**Table of maximum atomic spin moment and gap between filled and empty levels: point defects in crystals that contain oxygen**

We ran WC calculations in SIESTA for 10 point defects in crystals that contain oxygen, and the table shows the resulting maximum atomic spin moment and gap between filled and empty levels. Before these calculations, the crystal structures had been relaxed with r2SCAN.

| crystal | crystal structure | defect | max. spin moment of an atom (μB) | gap between filled and empty levels (eV) |
|---|---|---|---|---|
| ZrO2 | Pca2_1 | Y-doped, cell of 24 atoms | 0.34 | 0.00 |
| WO3 | P6/mmm | 11.1% Ti | 0.00 | 0.00 |
| In2SiGeO7 | Cm | N-doped, cell of 33 atoms | 0.76 | 0.95 |
| Zr3HfO8 | I-42m | Ta-doped, cell of 48 atoms | 0.62 | 0.00 |
| HfTi2VO8 | Pm | Hf-on-Ti antisite (site 2 of 2), cell of 24 atoms | 0.97 | 0.00 |
| BiVO4 | I4_1/a | Si-doped, cell of 24 atoms | 0.87 | 0.00 |
| TiNiO3 | R-3 | 12.5% Fe | 3.75 | 0.02 |
| LaOF | R-3m | La vacancy, cell of 23 atoms | 0.71 | 0.30 |
| RbNbO3 | Amm2 | Nb vacancy, cell of 29 atoms | 0.35 | 1.03 |
| Ca2SnO4 | Pbam | Au-doped, cell of 28 atoms | 0.32 | 0.18 |

For these crystals, maximum atomic spin moment and gap between filled and empty levels vary largely independently of each other.